### Calculated minimum direct gaps of crystals that contain bismuth

The table below lists the minimum direct gaps of 7 crystals that contain bismuth, as calculated with PBEsol+D3 in SIESTA. All calculations start from geometries that had been relaxed with PBEsol. The mean atomic mass is obtained from the formula, not from the computational results.

\begin{tabular}{lrrr}
\hline
crystal & structure & minimum direct gap (eV) & mean atomic mass (u) \\
\hline
LaAl2BiO6 & P4\_2/mcm & 2.933 & 50 \\
CuBiS2 & Pnma & 0.701 & 84 \\
NaLiBi2Se4 & P4mm & 0.169 & 95 \\
NaBiS2 & R-3m & 1.598 & 74 \\
GaBiO3 & R3c & 3.220 & 65 \\
AgBiS2 & R-3m & 1.135 & 95 \\
Ag2BiSbS4 & C2/m & 0.505 & 84 \\
\hline
\end{tabular}

Of all the entries, GaBiO3 shows the largest minimum direct gap (3.220 eV) and NaLiBi2Se4 the smallest (0.169 eV). A higher mean atomic mass is usually accompanied by a smaller minimum direct gap in this table. Not every pair follows the trend. AgBiS2, whose mean atomic mass is higher than that of Ag2BiSbS4 (95 u versus 84 u), has a minimum direct gap of 1.135 eV, which is larger than the 0.505 eV found for Ag2BiSbS4. Splitting the table into the 4 crystals that contain sulfur and the remainder gives mean minimum direct gaps of 0.985 eV and 2.107 eV, respectively.